Using MACE with MACE-MPA-0, the bulk modulus, shear modulus and maximum zone-centre phonon frequency without LO shift of 9 crystals that contain titanium were calculated, and they are listed in the following table.

```
crystal,bulk modulus (GPa),shear modulus (GPa),"max. phonon at Γ, no LO shift (cm⁻¹)"
TiSnS2O2 (Cmmm),84.2,46.99,591.87
Ti3PdSi4 (Pc),114.8,38.31,384.34
Ti2AlCu (Pmmm),115.6,48.46,313.62
TiMnFe4 (P-6m2),118.5,81.26,281.16
HfTiNi2Si4 (Pm),138.6,58.71,330.81
HfTiNb2Si8 (Imm2),167.4,94.94,412.46
TiAlCoPt (Pmmm),186.1,62.95,340.06
Ti3Cr2N5 (C2/m),236.4,119.13,490.19
Hf2Ti2AlN5 (Imm2),258.8,138.20,563.51
```

The bulk modulus ranges from 84.2 GPa for TiSnS2O2 to 258.8 GPa for Hf2Ti2AlN5. As a tendency, the bulk modulus increases with the shear modulus, so crystals with a higher shear modulus mostly show a higher bulk modulus. TiSnS2O2 and Ti3PdSi4 break the pattern. The shear modulus is 46.99 GPa for TiSnS2O2 and 38.31 GPa for Ti3PdSi4, yet the bulk modulus of TiSnS2O2, 84.2 GPa, is lower than the 114.8 GPa of Ti3PdSi4.